**Computed density and mean nearest-neighbour distance across crystals of space group P6/mmm**

Set: 11 crystals of space group P6/mmm. Quantities: density and mean nearest-neighbour distance. Source: PBE+D3(BJ) calculations in CP2K. Mean atomic mass is a property of the formula, not an output of the calculations.

```
crystal,density (g/cm³),mean atomic mass (u),mean nearest-neighbour distance (Å)
SrAu2,10.702,160.5,2.9440
Ag2Pb,10.891,141.0,2.9220
LiCd2,6.397,77.3,2.8512
Ag2Hg,12.281,138.8,2.7884
BaSi2,4.421,64.5,2.7223
Ag2P,7.960,82.2,2.7058
LiAg2,7.249,74.2,2.6978
CaSi2,2.736,32.1,2.5875
LiZn2,5.347,45.9,2.5445
Na3N,1.755,20.7,2.4432
LiCu2,6.129,44.7,2.4088
```

The mean nearest-neighbour distance is largest for SrAu2 and smallest for LiCu2. The two values are 2.9440 Å and 2.4088 Å. In most cases, where the mean nearest-neighbour distance is larger, the mean atomic mass is higher. Compare LiCd2 and Ag2Hg. LiCd2 has the larger mean nearest-neighbour distance, 2.8512 Å against 2.7884 Å. Its mean atomic mass, 77.3 u, is still lower than the 138.8 u of Ag2Hg.